For 20 films with (110) faces, the work function, density of states near the Fermi level and surface energy were calculated with r2SCAN using the unnamed code, and the results are collected in the table below.

\begin{tabular}{lrrrrr}
\hline
crystal & crystal structure & film & work function (eV) & DOS within 0.2 eV of the Fermi level (states/eV per atom) & surface energy (J/m²) \\
\hline
Nb2Au3(110) & I4/mmm & 4.1 Å & 4.400 & 1.1 & 1.7 \\
Ta5CoMo4(110) & P4/mmm & 6.8 Å & 4.757 & 0.9 & 2.8 \\
Ti2N(110) & rutile & 6.9 Å & 3.592 & 0.8 & 2.6 \\
SrCu2N2(110) & P2/m & 12.5 Å & 2.790 & 0.7 & 0.0 \\
AlCoAg(110) & I4mm & 8.2 Å & 4.680 & 0.6 & 1.7 \\
ZrN(110) & rock salt & 4.8 Å & 3.043 & 0.6 & 2.9 \\
LaInCu2(110) & Heusler & 7.2 Å & 3.198 & 0.6 & 1.0 \\
IrO2(110) & rutile & 12.8 Å & 6.042 & 0.5 & 1.8 \\
ZrTiN2(110) & P4/mmm & 4.4 Å & 2.467 & 0.5 & 1.5 \\
Sc2Ta2GaAs(110) & F222 & 11.4 Å & 3.607 & 0.5 & 1.9 \\
ThGe2(110) & I4\_1/amd & 5.7 Å & 3.734 & 0.5 & 0.8 \\
RuSi(110) & CsCl type & 6.1 Å & 4.916 & 0.5 & 1.8 \\
Al3Ni2Au3(110) & P4mm & 6.9 Å & 4.718 & 0.4 & 1.0 \\
Al3CuRu2(110) & P4/mmm & 8.6 Å & 4.769 & 0.4 & 2.1 \\
BeNi(110) & CsCl type & 5.5 Å & 5.088 & 0.4 & 2.5 \\
NbC(110) & rock salt & 11.0 Å & 3.799 & 0.4 & 3.2 \\
TiTaNb2C4(110) & P4mm & 4.4 Å & 3.346 & 0.4 & 1.8 \\
Li2PtSb(110) & F-43m & 18.0 Å & 4.060 & 0.3 & 0.7 \\
NbN(110) & zinc blende & 6.7 Å & 4.095 & 0.2 & 0.7 \\
InN(110) & rock salt & 6.6 Å & 4.571 & 0.2 & 1.8 \\
\hline
\end{tabular}

Among these crystals, the surface energy is highest for NbC(110) (3.2 J/m²) and lowest for SrCu2N2(110) (0.0 J/m²). Within this table, the work function and the surface energy show no clear relation to each other. Among the 3 crystals that contain copper, the surface energy averages 1.0 J/m², whereas the remaining crystals average 1.8 J/m².